In this section we look at 12 copper interstitials, whose defect formation energy and maximum gap near the Fermi level were calculated with r2SCAN in VASP and are given in the table below.

\begin{tabular}{lrrrr}
\hline
crystal & crystal structure & defect & defect formation energy (eV) & max. gap near the Fermi level (eV) \\
\hline
MnH4Cl2O2 & C2/m & Cu interstitial, cell of 37 atoms & 3.4 & 2.486 \\
ZnCu2GeS4 & I-42m & Cu interstitial, cell of 33 atoms & 2.2 & 0.541 \\
Ga2AsP & Pm & Cu interstitial, cell of 25 atoms & 2.3 & 0.670 \\
Ga2BiSe4 & P4/nnc & Cu interstitial, cell of 29 atoms & 1.7 & 1.169 \\
K2O & antifluorite & Cu interstitial, cell of 49 atoms & 2.9 & 1.277 \\
Hf3N4 & I-43d & Cu interstitial, cell of 29 atoms & 2.6 & 1.980 \\
LaYTa2O8 & C2 & Cu interstitial, cell of 25 atoms & 4.4 & 1.842 \\
YNbO4 & P2/c & Cu interstitial, cell of 25 atoms & 4.1 & 1.716 \\
MgZn2S3 & I-4m2 & Cu interstitial, cell of 31 atoms & 3.1 & 2.456 \\
ZnCdHgS3 & P3m1 & Cu interstitial, cell of 25 atoms & 1.6 & 0.374 \\
PbCl2 & fluorite & Cu interstitial, cell of 25 atoms & 2.4 & 0.664 \\
Al2GaAs2P & Cm & Cu interstitial, cell of 37 atoms & 2.2 & 1.572 \\
\hline
\end{tabular}

Of the crystals in the table, the Cu interstitial in LaYTa2O8 has the highest defect formation energy, 4.4 eV, and the Cu interstitial in ZnCdHgS3 the lowest, 1.6 eV. In most cases, a crystal with a higher defect formation energy also has a larger maximum gap near the Fermi level, though this should be read as a tendency rather than a strict rule. Looking closely, the Cu interstitial in PbCl2 and the Cu interstitial in Al2GaAs2P do not fit the pattern. The defect formation energy is 2.4 eV for the Cu interstitial in PbCl2 and 2.2 eV for the Cu interstitial in Al2GaAs2P, while the maximum gap near the Fermi level is 0.664 eV for the Cu interstitial in PbCl2 and 1.572 eV for the Cu interstitial in Al2GaAs2P, so the maximum gap near the Fermi level of the Cu interstitial in PbCl2 is smaller. Averaging over the 4 crystals that contain oxygen, we obtain a defect formation energy of 3.7 eV, whereas the rest of the table gives 2.3 eV.